**Results for crystals of space group P4/mmm: volume per atom and density**

We calculated volume per atom and density for 9 crystals of space group P4/mmm with PBE in VASP, and the results are collected in the table below.

```
crystal   volume per atom (Å³)  density (g/cm³)
MgW7                      16.4             16.6
Hf5S3                     18.0             11.4
Si2Sb5Se                  24.6              6.3
ScSb2N3                   16.6              5.5
CdCl                      27.8              4.4
Ti5Si                     19.1              3.9
Ca2SeO                    21.1              3.4
Na4ICl3                   25.2              2.7
Ca4AlO                    30.8              1.8
```

For volume per atom, the range runs from 16.4 Å³ for MgW7 up to 30.8 Å³ for Ca4AlO. Sorting by density mostly sorts by volume per atom in reverse: crystals with a higher density generally show a smaller volume per atom. Si2Sb5Se and Ti5Si are a case where it does not hold. Si2Sb5Se has 6.3 g/cm³ for density and Ti5Si has 3.9 g/cm³, yet the volume per atom of Si2Sb5Se is larger, at 24.6 Å³ against 19.1 Å³. For Si2Sb5Se, the heavier atoms (92.99 u on average, versus 44.57 u for Ti5Si) are what make it denser, even though each atom takes up more space than in Ti5Si. The same kind of exception shows up for CdCl and Ca2SeO. Although CdCl has the higher density of the two (4.4 g/cm³ vs. 3.4 g/cm³), its volume per atom of 27.8 Å³ is larger than the 21.1 Å³ of Ca2SeO. Even with more room per atom, CdCl comes out denser than Ca2SeO. That is down to mean atomic mass: 73.93 u for CdCl versus 43.78 u for Ca2SeO.